**Calculated density of states near the Fermi level and mean nearest-neighbour distance for crystals that contain titanium**

Calculations with PBE+D3(BJ) in VASP 6.6.1 supplied the density of states near the Fermi level and mean nearest-neighbour distance for the 10 crystals that contain titanium listed here.

| crystal | DOS within 0.2 eV of the Fermi level (states/eV per atom) | mean nearest-neighbour distance (Å) |
|---|---|---|
| TiReSe3S (P3m1) | 0.6 | 2.49 |
| TiVSe2S2 (P2/m) | 0.6 | 2.41 |
| TiPtSe4 (P-3m1) | 0.3 | 2.54 |
| TiPtSe3S (P3m1) | 0.3 | 2.49 |
| TiCuBi2O6 (P4mm) | 0.3 | 1.98 |
| TiMoTe2Se2 (P-6m2) | 0.5 | 2.65 |
| LiTi3O6 (P-3m1) | 0.5 | 2.01 |
| TiVTe2S2 (P3m1) | 0.6 | 2.49 |
| Ti2VSe4S2 (C2/m) | 0.5 | 2.43 |
| TiMoS4 (P2/m) | 0.5 | 2.40 |

The density of states near the Fermi level does not appear to follow the mean nearest-neighbour distance in any recognisable way here. Among these crystals, TiMoTe2Se2 has the largest mean nearest-neighbour distance, at 2.65 Å, and TiCuBi2O6 the smallest, at 1.98 Å.